## Bulk modulus, Young's modulus and band gap of crystals that contain hafnium: Calculated Values

The table lists the bulk modulus, Young's modulus and band gap of 9 crystals that contain hafnium, calculated with PBE+D3(BJ) in VASP.

```
crystal	structure	bulk modulus (GPa)	Young's modulus (GPa)	band gap (eV)
HfSnCl8	P2	11.4	16	2.430
HfAsI	P3m1	32.2	57	1.196
HfS3	P2_1/m	45.2	70	1.018
ZrHfSn2S8	P3m1	37.2	57	0.940
Hf3PtS8	P2/m	38.3	56	0.902
HfPtSe2S2	Pm	41.8	63	0.410
HfSe2	CdI2 type	36.8	65	0.267
ZrHf3Se8	P-3m1	37.0	66	0.180
HfSnTe4	P-3m1	31.1	37	0.000
```

In this table, the band gap and the Young's modulus show no clear relation.